## Data set: band gap, electron affinity and ionisation energy of sheets that contain chlorine

Here we report the band gap, electron affinity and ionisation energy for 10 sheets that contain chlorine, all calculated with HSE06@PBE using GPAW. All structures use geometries that PBE+D3(BJ) relaxed beforehand.

```
crystal,form,band gap (eV),electron affinity (eV),ionisation energy (eV)
NaNbCl6,single layer,3.932,4.7,8.6
BiClO,3 layers,3.636,4.6,8.2
LiBiCl4,2 layers,3.799,4.3,8.1
GaTeCl,single layer,3.053,4.0,7.0
CaCdCl4,2 layers,5.306,3.7,9.0
ZnCdCl4,3 layers,5.153,3.6,8.8
LuYCl6,4 layers,6.316,2.8,9.2
ZrCl2,2 layers,1.440,2.7,4.1
CaCl2,"parallel, Cl over Ca",7.235,1.8,9.0
BeCl2,3 layers,7.237,1.2,8.5
```

In most cases, a crystal whose band gap is larger also has a higher ionisation energy. The tendency does not hold for BeCl2 and CaCdCl4. Although BeCl2 has a larger band gap (7.237 eV, against 5.306 eV for CaCdCl4), its ionisation energy of 8.5 eV is lower than the 9.0 eV of CaCdCl4. ZrCl2 shows the smallest band gap (1.440 eV), while BeCl2 shows the largest (7.237 eV).